# Table of volume per atom, Debye temperature, shear modulus and minimum optical phonon frequency for crystals that contain germanium

With UPET, the volume per atom, Debye temperature, shear modulus and minimum optical phonon frequency were computed at the PET-OMAD-S level for 15 crystals that contain germanium, which are collected in the following table.

| crystal | volume per atom (Å³) | elastic Debye temperature (K) | shear modulus (GPa) | min. optical phonon at Γ (cm⁻¹) |
|---|---|---|---|---|
| Ge4SnPb (I-4m2) | 27.59 | 206.9 | 22 | 36 |
| SiGe3Sn2 (Cm) | 25.83 | 265.0 | 29 | 38 |
| Ge11Sn3 (R3m) | 25.25 | 263.0 | 29 | 27 |
| LiLaGe (P6_3mc) | 22.42 | 277.4 | 30 | 73 |
| SiGe7 (P-43m) | 22.37 | 335.8 | 41 | 73 |
| SiGe (wurtzite) | 21.19 | 412.6 | 47 | 69 |
| GePb4C3 (P-4m2) | 21.19 | 218.7 | 30 | 39 |
| Si9Ge (Imm2) | 20.26 | 522.1 | 49 | 92 |
| HfSi5Ge5C (Cm) | 19.97 | 334.5 | 36 | 59 |
| TaSi3Ge3C (P3m1) | 18.52 | 354.1 | 44 | 51 |
| NbRhGe (half-Heusler) | 17.16 | 386.9 | 78 | 206 |
| Pt4SiGe (C2/m) | 15.83 | 248.5 | 53 | 43 |
| TiMoSi2Ge2 (C2) | 14.30 | 537.2 | 105 | 138 |
| Ru2SiGe (P2_1) | 13.46 | 420.1 | 85 | 124 |
| Si3GeC2 (C222_1) | 13.23 | 757.8 | 113 | 150 |

Of all entries, Si3GeC2 has the highest shear modulus, at 113 GPa, and Ge4SnPb the lowest, at 22 GPa. For most crystals in the table, a higher shear modulus is accompanied by a smaller volume per atom. An exception to this tendency is SiGe: its shear modulus is higher than that of HfSi5Ge5C (47 GPa against 36 GPa), yet its volume per atom is larger (21.19 Å³ against 19.97 Å³). The average shear modulus differs between the 3 crystals that contain tin (27 GPa) and the rest of the table (59 GPa).